Calculated density, formation energy and mean nearest-neighbour distance: crystals that contain cobalt

Calculations with PBEsol in VASP 6.6.1 gave density, formation energy and mean nearest-neighbour distance for 8 crystals that contain cobalt. The table collects the results. Unlike the other columns, the mean atomic mass follows directly from the formula.

| crystal | structure | density (g/cm³) | mean atomic mass (u) | formation energy (eV/atom) | mean nearest-neighbour distance (Å) |
|---|---|---|---|---|---|
| Co2NiSi6 | C2/m | 5.06 | 38 | −0.5738 | 2.294 |
| Co5CuS8 | F-43m | 5.19 | 44 | −0.5446 | 2.169 |
| CoIr2RuSi8 | P4mm | 7.37 | 64 | −0.4955 | 2.392 |
| Co8PN | P-42m | 7.70 | 52 | 0.2255 | 1.949 |
| MnFe2Co3Ni6 | Pmm2 | 9.05 | 58 | −0.0409 | 2.445 |
| CoNi3 | Cmmm | 9.41 | 59 | 0.0083 | 2.437 |
| Co4WMo | P-6m2 | 12.35 | 86 | −0.0399 | 2.420 |
| Co2W | cubic Laves | 14.40 | 101 | −0.0324 | 2.441 |

- The density and the mean nearest-neighbour distance tend to rise together in this table.
- Compare Co8PN with Co2NiSi6. The density of Co8PN is higher: 7.70 g/cm³ against 5.06 g/cm³. The mean nearest-neighbour distance of Co8PN is smaller: 1.949 Å against 2.294 Å.
- At 2.445 Å, MnFe2Co3Ni6 has the largest mean nearest-neighbour distance in the table. At the other end stands Co8PN, with 1.949 Å.